## On the net spin moment per atom, mean nearest-neighbour distance and work function of films with (11-20) faces that contain copper

Calculations with VASP 6.6.1 at the PBE level furnish the net spin moment per atom, mean nearest-neighbour distance and work function of the 7 films with (11-20) faces that contain copper collected in the following table.

| crystal | crystal structure | film | net moment per atom (μB) | mean nearest-neighbour distance (Å) | work function (eV) |
|---|---|---|---|---|---|
| FeCuSe2(11-20) | P3m1 | 5.9 Å | 0.6 | 2.3331 | 5.30 |
| Ni2Cu(11-20) | CdI2 type | 5.0 Å | 0.4 | 2.4256 | 4.40 |
| MnCuSe2(11-20) | R-3m | 7.4 Å | 1.0 | 2.3848 | 4.79 |
| EuCuO2(11-20) | R-3m | 3.7 Å | 1.5 | 1.8951 | 4.26 |
| NiCu(11-20) | R-3m | 8.8 Å | 0.2 | 2.4479 | 4.52 |
| AlCoCu(11-20) | P3m1 | 6.7 Å | 0.5 | 2.4285 | 4.35 |
| CoCu(11-20) | WC type | 3.7 Å | 0.9 | 2.3476 | 4.47 |

- The mean nearest-neighbour distance is largest for NiCu(11-20), with 2.4479 Å, and smallest for EuCuO2(11-20), with 1.8951 Å.
- A larger mean nearest-neighbour distance tends to go with a smaller net spin moment per atom in this table.
- The tendency does not hold for MnCuSe2(11-20) and FeCuSe2(11-20). Although the mean nearest-neighbour distance of MnCuSe2(11-20) is larger (2.3848 Å as against 2.3331 Å), its net spin moment per atom of 1.0 μB is larger than the 0.6 μB of FeCuSe2(11-20).